### Calculated band gaps of crystals that contain oxygen

The table lists the band gaps of 7 crystals that contain oxygen, which we calculate with r2SCAN in GPAW. The crystal structures stem from an earlier relaxation with PBE+D3(BJ). Unlike the other columns, the mean atomic mass results from the formula alone.

| crystal | structure | mean atomic mass (u) | band gap (eV) |
|---|---|---|---|
| Si2CO2 | I-4m2 | 20 | 3.30 |
| Ge2CO2 | I-4m2 | 38 | 1.90 |
| CdSnO2 | P4mm | 66 | 0.73 |
| Sn2CO2 | I-4m2 | 56 | 0.55 |
| WO2 | fluorite | 72 | 0.00 |
| NbSeO | P6_3mc | 63 | 0.00 |
| Pb2CO2 | I-4m2 | 92 | 0.00 |

- Going down the group in the series Si2CO2 3.30 eV, Ge2CO2 1.90 eV, Sn2CO2 0.55 eV, Pb2CO2 0.00 eV, we see the band gap decrease step by step.
- Crystals with a larger band gap mostly have a lower mean atomic mass.
- A case that does not fit is the comparison of CdSnO2 (band gap 0.73 eV, mean atomic mass 66 u) with Sn2CO2 (band gap 0.55 eV, mean atomic mass 56 u), where the larger band gap is accompanied by a higher mean atomic mass.
- The mean band gap is 1.44 eV among the 4 crystals that contain carbon and 0.24 eV among the others.